Calculations with RPBE, run in Quantum ESPRESSO, gave the minimum direct gap, density and volume per atom of 10 crystals that contain oxygen, which are listed in the table. The column for mean atomic mass was filled in from the formulas, not from the calculations.

| crystal | structure | minimum direct gap (eV) | mean atomic mass (u) | density (g/cm³) | volume per atom (Å³) |
|---|---|---|---|---|---|
| NaYO2 | I4_1/amd | 4.287 | 36 | 4.194 | 14.2 |
| HfTiPb2O6 | P4/mmm | 1.747 | 74 | 8.856 | 13.8 |
| SrHfO3 | cubic perovskite | 4.185 | 63 | 7.200 | 14.5 |
| SrSnO3 | cubic perovskite | 1.543 | 51 | 5.931 | 14.2 |
| LuTaO4 | P-4m2 | 2.940 | 70 | 10.139 | 11.5 |
| NaLuO2 | I4_1/amd | 4.373 | 57 | 7.273 | 13.1 |
| SiO2 | rutile | 4.976 | 20 | 4.076 | 8.2 |
| YTaO4 | P-4m2 | 2.897 | 56 | 7.752 | 11.9 |
| La2O3 | P-3m1 | 4.109 | 65 | 6.323 | 17.1 |
| Bi2O3 | P-3m1 | 1.690 | 93 | 9.566 | 16.2 |

Of the crystals in the table, LuTaO4 had the highest density, at 10.139 g/cm³, and SiO2 the lowest density, at 4.076 g/cm³. The density and the mean atomic mass mostly rose together: crystals with a higher density generally showed a higher mean atomic mass. Against this tendency, YTaO4 had a higher density than La2O3 (7.752 g/cm³ against 6.323 g/cm³) but a mean atomic mass that was lower (56 u against 65 u). La2O3 had heavier atoms than YTaO4 and was still less dense. The reason was the volume per atom, which was 17.1 Å³ for La2O3 and 11.9 Å³ for YTaO4. Volumes calculated with RPBE are usually slightly larger than measured, so the densities reported here were likely slightly low.